### Results for crystals of space group I4mm that contain oxygen: elastic constant C13 and elastic constant C33

We ran MACE-MPA-0 calculations in MACE for 13 crystals of space group I4mm that contain oxygen. The table gives the resulting elastic constant C13 and elastic constant C33 for each of them.

\begin{tabular}{lrr}
\hline
crystal & C13 (GPa) & C33 (GPa) \\
\hline
ZrTi2N2O & 201 & 314.04 \\
SrGdCuO4 & 113 & 219.11 \\
HfGeN2O & 101 & 223.23 \\
HfTiN2O & 92 & 203.09 \\
KLaCrO4 & 75 & 131.53 \\
LaGdCuO4 & 70 & 209.81 \\
Ba3RhSbO7 & 70 & 121.07 \\
SmCuBiO4 & 57 & 89.03 \\
YBiTeO2 & 47 & 113.03 \\
Li6PbO5 & 43 & 172.65 \\
HfCuPbO4 & 22 & 37.02 \\
BaSr3Sb2O & 21 & 67.77 \\
Rb6PbO5 & 20 & 41.66 \\
\hline
\end{tabular}

Of all crystals here, HfCuPbO4 comes out with the lowest elastic constant C33, 37.02 GPa. At the other end is ZrTi2N2O, with 314.04 GPa. Crystals with a higher elastic constant C13 mostly have a higher elastic constant C33 as well. This does not hold for Ba3RhSbO7 and Li6PbO5. The elastic constant C13 of Ba3RhSbO7 is higher (70 GPa against 43 GPa), but its elastic constant C33 of 121.07 GPa is lower than the 172.65 GPa of Li6PbO5. The mean elastic constant C33 is 246.79 GPa for the 3 crystals that contain nitrogen and 120.27 GPa for all others.